For 10 crystals that contain nitrogen, the volume per atom and shortest interatomic distance were calculated with PBEsol, using the unnamed code. The results are given in the following table. The mean atomic mass given in the table was not a result of the calculations but followed directly from the chemical formula.

```
crystal            volume per atom (Å³)  mean atomic mass (u)  shortest distance (Å)
Sr3BiN (Pm-3m)                    27.65                 97.17                  2.586
LuN (zinc blende)                 16.31                 94.49                  2.196
Hf3N4 (R-3m)                      11.78                 84.50                  2.025
Fe3PtN (Pm-3m)                    10.94                 75.32                  1.898
Zr2N (P4_2/mnm)                   15.72                 65.48                  2.248
Ti2InN (P6_3/mmc)                 14.01                 56.14                  2.078
NbN (P6_3/mmc)                    10.60                 53.46                  2.185
ZnNi3N (Pm-3m)                    10.22                 51.09                  1.855
Mg2NbN3 (C2/c)                    12.19                 30.59                  1.915
BN (P4_2/mnm)                      6.14                 12.41                  1.533
```

The shortest interatomic distance was largest for Sr3BiN, at 2.586 Å, and smallest for BN, at 1.533 Å. A tendency was apparent for the volume per atom to be larger in crystals whose shortest interatomic distance was larger. This did not hold for NbN and Mg2NbN3. The shortest interatomic distance of NbN, 2.185 Å, exceeded that of Mg2NbN3, 1.915 Å, but the volume per atom of NbN was smaller, at 10.60 Å³ against 12.19 Å³.